## Crystals of two elements: calculated shear modulus, mean nearest-neighbour distance and elastic constant C44

Using MACE at the MACE-MPA-0 level, we have calculated the shear modulus, mean nearest-neighbour distance and elastic constant C44 of 14 crystals of two elements. The results are collected in the table below.

```
crystal     structure  shear modulus (GPa)  mean nearest-neighbour distance (Å)  C44 (GPa)
BN           wurtzite                  316                                1.560      258.0
AlN          wurtzite                  107                                1.905      101.4
BP        zinc blende                   95                                1.961      149.1
ZnS               R3m                   31                                2.359       26.2
Al2Ir           P-62m                   82                                2.584       71.1
Al5Ni          P4/mmm                   34                                2.660       31.0
FePd        NiAs type                   63                                2.690       53.2
Pt3Re          I4/mmm                  132                                2.773      170.0
Zn3Au      Cu3Au type                   20                                2.790       18.1
NiAu3      Cu3Au type                   34                                2.849       46.6
Mg2Sn    antifluorite                   22                                2.933       25.0
Y3Ag2          P4/mbm                    9                                3.096       20.8
Mg7Hf           Fm-3m                   20                                3.176       36.6
SrCa3      Cu3Au type                    7                                4.005       14.6
```

- A higher shear modulus is, for the most part, accompanied by a higher elastic constant C44.
- ZnS and Mg7Hf run counter to this tendency. The shear modulus of ZnS (31 GPa) exceeds that of Mg7Hf (20 GPa), whereas the elastic constant C44 of ZnS (26.2 GPa) is lower than that of Mg7Hf (36.6 GPa).
- The highest shear modulus in the table belongs to BN (316 GPa), and the lowest to SrCa3 (7 GPa).